# Table of density of states near the Fermi level and substitution energy for point defects in crystals that contain tungsten

Listed below are 11 point defects in crystals that contain tungsten with their density of states near the Fermi level and substitution energy, all calculated in Quantum ESPRESSO 7.5 with PBEsol.

```
crystal    crystal structure                      defect  DOS within 0.4 eV of the Fermi level (states/eV per atom)  substitution energy (eV)
WSiGe                   I4mm  Sn-doped, cell of 27 atoms                                                       0.20                     1.204
Nb2W3C2N3               P3m1   P-doped, cell of 40 atoms                                                       0.27                     1.011
Ta4W2CN5                  Pm   O-doped, cell of 24 atoms                                                       0.33                    -0.558
Ta2WMo2C5               P3m1  Fe-doped, cell of 40 atoms                                                       0.38                     1.501
TaWMoN3                 P3m1  Zr-doped, cell of 24 atoms                                                       0.38                    -3.454
ZrWN2                  P-6m2  Ti-doped, cell of 32 atoms                                                       0.39                    -0.336
TaWN2                   Pmm2  Cl-doped, cell of 32 atoms                                                       0.40                     5.844
GaW3                   Pm-3n  Pb-doped, cell of 32 atoms                                                       0.41                     2.961
WMo3N4                 P-3m1  Ru-doped, cell of 32 atoms                                                       0.43                     2.002
Ti3WO8                  Cmmm  Hf-doped, cell of 24 atoms                                                       0.44                    -1.031
WN                   WC type   O-doped, cell of 36 atoms                                                       0.45                    -0.231
```

Of the crystals listed, O-doped WN has the highest density of states near the Fermi level, at 0.45 states/eV per atom, and Sn-doped WSiGe the lowest, at 0.20 states/eV per atom. The substitution energy and the density of states near the Fermi level vary here without a clear connection.

Energies are for neutral defects and refer to the pure elements as the source and sink of atoms.